Listed below are 6 crystals of space group R3m with their lattice parameter a, band gap and formation energy, calculated in SIESTA at the vdW-DF level. The mean atomic mass follows from the chemical formula and is not a result of the calculations.

```
crystal    a (Å)  band gap (eV)  mean atomic mass (u)  formation energy (eV/atom)
TiNbCN     3.123          0.000                 41.70                     -1.2409
NbMoCN     3.174          0.000                 53.72                     -0.5712
NbCrCN     3.124          0.000                 42.73                     -0.6450
NbWCN      3.187          0.000                 75.69                     -0.4616
Mg2ZnCdO4  3.147          1.456                 36.30                     -2.1622
ZnSiN2     3.120          0.662                 30.37                     -0.6296
```

Ordering the crystals by mean atomic mass shows that the lattice parameter a is generally larger where the mean atomic mass is higher. Compared with Mg2ZnCdO4, TiNbCN has a higher mean atomic mass (41.70 u against 36.30 u) but a lattice parameter a that is smaller (3.123 Å against 3.147 Å). This pair runs against the tendency. In the table, the lattice parameter a of NbWCN (3.187 Å) is the largest, and that of ZnSiN2 (3.120 Å) the smallest.